The table lists the substitution energy and change in volume per atom of 14 tin-doped crystals, calculated with PET-MAD-S 1.6 in UPET 0.3.1.

```
crystal   crystal structure                                                                defect  substitution energy (eV)  change in volume (%)
HfN               rock salt                                            Sn-doped, cell of 54 atoms                     5.745                  0.62
TaNbC2                 Pmma                                            Sn-doped, cell of 32 atoms                     4.870                  0.94
Ta2NbC3               P-3m1                                            Sn-doped, cell of 24 atoms                     4.733                  1.20
GaBAsP                  R3m  Sn-doped, −1.2% biaxial strain in the (0001) plane, cell of 28 atoms                     1.490                  0.96
GaCuS2                 R-3m                                            Sn-doped, cell of 28 atoms                     0.720                  2.36
NaAlGe               P4/nmm                                            Sn-doped, cell of 24 atoms                     0.394                  2.44
GaInSbAs                R3m                                            Sn-doped, cell of 28 atoms                     0.380                  0.66
RhGe                  P2_13                                            Sn-doped, cell of 32 atoms                     0.234                  0.86
GaInTe2                R-3m                                            Sn-doped, cell of 28 atoms                     0.074                  2.08
Nb3Al                 Pm-3n                                            Sn-doped, cell of 32 atoms                     0.044                  1.00
Ta                      bcc                                            Sn-doped, cell of 32 atoms                    -0.168                  0.33
RuBiO3                  R3c                                            Sn-doped, cell of 30 atoms                    -0.287                 -1.34
Ga3SbS4              I4/mmm                                            Sn-doped, cell of 32 atoms                    -0.750                 -0.09
IrO2               P4_2/mnm                                            Sn-doped, cell of 24 atoms                    -1.712                  1.72
```

No clear relation between the substitution energy and the change in volume per atom is apparent in the table. Among the crystals, the 3 that contain niobium average 3.216 eV in substitution energy, against 0.556 eV for the remainder.

Defect energies are stated for neutral defects, with the pure elements as the reservoir for atoms added or removed.